The following table gives the minimum direct gap and ionisation energy of 8 films that contain germanium, as calculated with HISS in the unnamed code. Structural relaxation had been carried out separately, with HSE06, prior to these calculations.

```json
[
  {"crystal": "In2GeTe(110)", "crystal structure": "I-42d", "film": "6.8 Å", "minimum direct gap (eV)": 1.19, "ionisation energy (eV)": 5.13},
  {"crystal": "Ag2GeTeS2(100)", "crystal structure": "Imm2", "film": "6.2 Å", "minimum direct gap (eV)": 1.90, "ionisation energy (eV)": 6.08},
  {"crystal": "Ga2GeTe(110)", "crystal structure": "I-42d", "film": "4.2 Å", "minimum direct gap (eV)": 1.99, "ionisation energy (eV)": 5.60},
  {"crystal": "GeN2(001)", "crystal structure": "Pa-3", "film": "9.4 Å", "minimum direct gap (eV)": 3.43, "ionisation energy (eV)": 5.86},
  {"crystal": "K2Ge2Pb2O7(10-10)", "crystal structure": "P-3", "film": "10.0 Å", "minimum direct gap (eV)": 4.10, "ionisation energy (eV)": 5.88},
  {"crystal": "Ca2Ge3O8(110)", "crystal structure": "C2/m", "film": "15.4 Å", "minimum direct gap (eV)": 5.85, "ionisation energy (eV)": 8.57},
  {"crystal": "GeO2(101)", "crystal structure": "P4_12_12", "film": "12.3 Å", "minimum direct gap (eV)": 6.15, "ionisation energy (eV)": 10.44},
  {"crystal": "SrGeF6(110)", "crystal structure": "Fm-3m", "film": "5.9 Å", "minimum direct gap (eV)": 8.65, "ionisation energy (eV)": 11.07}
]
```

The minimum direct gap and the ionisation energy tended to rise together: where the minimum direct gap was larger, the ionisation energy was usually higher as well. This did not hold for GeN2(001) and Ag2GeTeS2(100). The minimum direct gap of GeN2(001), 3.43 eV, exceeded that of Ag2GeTeS2(100), 1.90 eV, but the ionisation energy of GeN2(001) was lower, at 5.86 eV against 6.08 eV. For the rest of the table the mean minimum direct gap was 5.64 eV, whereas for the 3 crystals that contain tellurium it was 1.69 eV. Among these crystals, In2GeTe(110) had the smallest minimum direct gap (1.19 eV) and SrGeF6(110) the largest (8.65 eV).